**Crystals that contain aluminium: maximum zone-centre phonon frequency without LO shift, minimum optical phonon frequency and mean nearest-neighbour distance**

The 6 crystals that contain aluminium in the table are listed with their maximum zone-centre phonon frequency without LO shift, minimum optical phonon frequency and mean nearest-neighbour distance. These were obtained from calculations with MACE-MPA-0 in MACE 0.3.16.

\begin{tabular}{lrrr}
\hline
crystal & max. phonon at Γ, no LO shift (cm⁻¹) & min. optical phonon at Γ (cm⁻¹) & mean nearest-neighbour distance (Å) \\
\hline
ZnAl2O4 (Pnma) & 737.8 & -81.7 & 1.868 \\
SrHfAl2O6 (Imm2) & 762.8 & -173.5 & 1.970 \\
ScAlGaN3 (I4mm) & 620.0 & -107.5 & 2.040 \\
Lu2AlGaS5O (Cm) & 520.9 & -225.4 & 2.306 \\
NaMgAlS3 (C2/c) & 522.2 & -133.6 & 2.348 \\
Ti3AlSi (Pm-3m) & 582.5 & -145.5 & 2.472 \\
\hline
\end{tabular}

The highest maximum zone-centre phonon frequency without LO shift belongs to SrHfAl2O6 (762.8 cm⁻¹), the lowest maximum zone-centre phonon frequency without LO shift to Lu2AlGaS5O (520.9 cm⁻¹). In most cases, a crystal whose mean nearest-neighbour distance is larger has a lower maximum zone-centre phonon frequency without LO shift. Compare Ti3AlSi with Lu2AlGaS5O: the mean nearest-neighbour distance is 2.472 Å and 2.306 Å, so Ti3AlSi has the larger mean nearest-neighbour distance. The maximum zone-centre phonon frequency without LO shift of Ti3AlSi (582.5 cm⁻¹) is nevertheless higher than that of Lu2AlGaS5O (520.9 cm⁻¹).

Imaginary phonon frequencies are listed in the table as negative numbers. Where one occurs, the structure is unstable in the given form.